**Computed transverse speed of sound and isotopically pure lattice thermal conductivity at 300 K, crystals that contain boron**

Calculated transverse speed of sound and isotopically pure lattice thermal conductivity at 300 K for 7 crystals that contain boron are tabulated here. Method: PET-OMAD-S, program: UPET 0.3.1.

```
crystal,structure,transverse speed of sound (km/s),"lattice thermal conductivity at 300 K, single isotopes (W/(m K))"
BP,zinc blende,6.673,497
BPO4,I-4,4.676,46
AlGaB2N4,R3m,5.578,38
GaInB2N4,I-4,4.831,33
InBSbP,P3m1,2.808,25
MgSnB2O6,R-3,4.405,15
BPSe4,I-4,1.960,5
```

Crystals with a higher transverse speed of sound mostly have a higher isotopically pure lattice thermal conductivity at 300 K. The comparison between AlGaB2N4 and BPO4 breaks the pattern. The transverse speed of sound is 5.578 km/s for AlGaB2N4 and 4.676 km/s for BPO4, but the isotopically pure lattice thermal conductivity at 300 K of AlGaB2N4, 38 W/(m K), is lower than the 46 W/(m K) found for BPO4. The transverse speed of sound spans 1.960 km/s (BPSe4) to 6.673 km/s (BP).